### Computed distance to the site's neighbours and change in volume per atom for a set of point defects in crystals that contain indium

Calculations with HSE06 in the unnamed plane-wave code gave the distance to the site's neighbours and change in volume per atom of 9 point defects in crystals that contain indium, which the table reports.

| crystal | crystal structure | defect | mean distance to neighbours (Å) | change in volume (%) |
|---|---|---|---|---|
| In2SnBi2 | C2/m | 25% Al | 3.38 | 0.56 |
| Ti2In5 | P4/mbm | Mg-doped, cell of 28 atoms | 3.06 | 0.17 |
| In7Pd3 | Im-3m | Au-doped, cell of 40 atoms | 2.87 | 0.66 |
| InAs | rock salt | S-doped, cell of 32 atoms | 2.82 | -0.37 |
| ScInSe2 | R3m | As-doped, cell of 52 atoms | 2.78 | 0.09 |
| InP | wurtzite | 25% Sb | 2.74 | 8.14 |
| InHgPSe | R3m | 7.69% Ga | 2.43 | -0.98 |
| Ga5InBAs7 | R3m | 20% Be | 2.32 | -3.91 |
| InN | zinc blende | 3.7% Zr | 2.08 | 0.64 |

The change in volume per atom and the distance to the site's neighbours appear unrelated in these data. In the table, the distance to the site's neighbours of In2SnBi2 with 25% Al (3.38 Å) is the largest, and that of InN with 3.7% Zr (2.08 Å) the smallest.